## Crystals of space group Fm-3m: effective electron mass, lattice parameter a, density and formation energy

This table lists effective electron mass, lattice parameter a, density and formation energy for 7 crystals of space group Fm-3m. All values were calculated with revTPSS in VASP. These calculations do not show whether each crystal can be made. Some of them exist only on paper.

```
crystal,electron mass (mₑ),a (Å),density (g/cm³),formation energy (eV/atom)
Li2NbBiO6,0.26,8.1250,5.1,-1.5712
Rb2TaNbO6,0.39,8.1039,6.7,-2.4938
Cs2TaNbO6,0.40,8.2488,7.5,-2.3265
Na2NbBiO6,0.25,8.1612,5.4,-1.6694
Tl3SbBr6,0.18,11.7249,5.0,-0.7255
K2NbBiO6,0.24,8.2500,5.6,-1.7499
Mg2NbAlO6,0.30,7.6317,4.0,-2.3505
```

A higher formation energy tends to go with a smaller effective electron mass. Compare Li2NbBiO6 with K2NbBiO6. The formation energy of Li2NbBiO6, −1.5712 eV/atom, is higher than the −1.7499 eV/atom of K2NbBiO6. The effective electron mass of Li2NbBiO6, 0.26 mₑ, is larger than the 0.24 mₑ of K2NbBiO6. This goes against the tendency.

The effective electron mass ranges from 0.18 mₑ for Tl3SbBr6 to 0.40 mₑ for Cs2TaNbO6. For the 3 crystals that contain bismuth, the effective electron mass averages 0.25 mₑ. For all others it averages 0.32 mₑ. Cs2TaNbO6 and Mg2NbAlO6 are close in formation energy (−2.3265 eV/atom and −2.3505 eV/atom). They are far apart in effective electron mass (0.40 mₑ and 0.30 mₑ).